We calculated the minimum optical phonon frequency and c-axis thermal expansion coefficient at 300 K of 18 crystals that contain oxygen with PBEsol, using VASP 6.6.1. The results are collected in the table.

| crystal | min. optical phonon at Γ (cm⁻¹) | c-axis thermal expansion coefficient at 300 K (×10⁻⁶/K) |
|---|---|---|
| SrCu2O2 (I4_1/amd) | 52 | -17.35 |
| Ba2CaWO6 (I4/m) | 41 | -2.32 |
| LiTaO3 (R3c) | 141 | 1.77 |
| AlInO3 (P6_3/mmc) | 91 | 2.65 |
| InO (I4/mmm) | 131 | 2.79 |
| ScPO4 (I4_1/amd) | 119 | 5.33 |
| HfSiO (P4/nmm) | 108 | 6.47 |
| SnO2 (I4_1/amd) | 144 | 7.89 |
| ScInO3 (P6_3/mmc) | 69 | 8.07 |
| RbSrCO3F (P-6m2) | 85 | 9.65 |
| La2SO2 (P-3m1) | 106 | 10.01 |
| Ag2O (CdI2 type) | 129 | 12.97 |
| BaO (NiAs type) | 82 | 14.63 |
| NaCoO2 (R-3m) | 198 | 16.44 |
| La2O3 (P-3m1) | 104 | 16.72 |
| LiGaO2 (R-3m) | 214 | 20.84 |
| SrAgO2 (P4/mmm) | 94 | 31.40 |
| SrAuO2 (P4/mmm) | 47 | 43.19 |

For this set of crystals, the c-axis thermal expansion coefficient at 300 K and the minimum optical phonon frequency appear to vary independently of each other. Of the crystals in the table, SrAuO2 has the largest c-axis thermal expansion coefficient at 300 K (43.19 ×10⁻⁶/K) and SrCu2O2 the smallest (-17.35 ×10⁻⁶/K).